For 15 films with (111) faces, we worked out the maximum atomic spin moment and mean nearest-neighbour distance. The method was PBE, and the program was VASP. The table shows the values.

<table>
<tr><th>crystal</th><th>crystal structure</th><th>film</th><th>max. spin moment of an atom (μB)</th><th>mean nearest-neighbour distance (Å)</th></tr>
<tr><td>Ti2Al3(111)</td><td>–</td><td>12 Å, Ti at the surface</td><td>0.677</td><td>2.7897</td></tr>
<tr><td>MnPt3(111)</td><td>Cu3Au type</td><td>6.8 Å</td><td>4.016</td><td>2.7497</td></tr>
<tr><td>CoPd3(111)</td><td>Cu3Au type</td><td>8.9 Å</td><td>2.143</td><td>2.6411</td></tr>
<tr><td>Fe3Pt(111)</td><td>–</td><td>9 Å, Fe at the surface</td><td>2.855</td><td>2.6117</td></tr>
<tr><td>Ni3Cu3Pd2(111)</td><td>–</td><td>8 Å, Cu at the surface</td><td>0.601</td><td>2.5479</td></tr>
<tr><td>MnNi6Pt(111)</td><td>–</td><td>8 Å, Mn at the surface</td><td>3.783</td><td>2.5223</td></tr>
<tr><td>CoRh(111)</td><td>–</td><td>8 Å, Rh at the surface</td><td>1.830</td><td>2.4956</td></tr>
<tr><td>InNi3(111)</td><td>Cu3Au type</td><td>4.3 Å</td><td>0.434</td><td>2.4898</td></tr>
<tr><td>Ni3Ag2(111)</td><td>–</td><td>10 Å, Ag at the surface</td><td>0.679</td><td>2.4782</td></tr>
<tr><td>Ni(111)</td><td>–</td><td>12 Å, Ni at the surface</td><td>0.696</td><td>2.4708</td></tr>
<tr><td>Co(111)</td><td>fcc</td><td>18.3 Å</td><td>1.730</td><td>2.4575</td></tr>
<tr><td>CoPd(111)</td><td>–</td><td>8 Å, Pd at the surface</td><td>1.765</td><td>2.4575</td></tr>
<tr><td>FeNi3(111)</td><td>Cu3Au type</td><td>8.2 Å</td><td>2.962</td><td>2.4514</td></tr>
<tr><td>MnFe4(111)</td><td>–</td><td>8 Å, Mn at the surface</td><td>3.901</td><td>2.4268</td></tr>
<tr><td>Ni2MoSi3(111)</td><td>–</td><td>13 Å, Mo at the surface</td><td>1.622</td><td>2.3273</td></tr>
</table>

Looking at the maximum atomic spin moment and the mean nearest-neighbour distance together, we find no clear relation between them. The largest maximum atomic spin moment belongs to MnPt3(111), with 4.016 μB. The smallest maximum atomic spin moment belongs to InNi3(111), with 0.434 μB. We split the table into two groups. The 3 crystals that contain manganese have a mean maximum atomic spin moment of 3.900 μB. The others average 1.500 μB.